This section reports the band gap and net spin moment per atom of 8 crystals of space group C2/c. The values were computed at the PBE level using VASP 6.6.1. Mean atomic masses are taken from the formula of each crystal.

```
crystal     band gap (eV)  net moment per atom (μB)  mean atomic mass (u)
FeGeO3               0.00                     0.800                  35.3
FeSiO3               0.00                     0.800                  26.4
KFeSe2               0.00                     0.727                  63.2
KMnS2                0.19                     0.500                  39.5
KCrS2                0.21                     0.000                  38.8
CoH2SeO5             0.51                     0.333                  24.4
Li3Ni2SbO6           0.52                     0.333                  29.7
CaNiSi2O6            1.62                     0.200                  25.1
```

- Crystals with a larger band gap tend to have a smaller net spin moment per atom.
- The tendency does not hold for Li3Ni2SbO6 and KCrS2. Of the two, Li3Ni2SbO6 has the larger band gap, at 0.52 eV compared with 0.21 eV. Its net spin moment per atom, however, is larger: 0.333 μB compared with 0.000 μB.
- The 3 crystals that contain iron have a mean net spin moment per atom of 0.776 μB. For the others, the mean is 0.273 μB.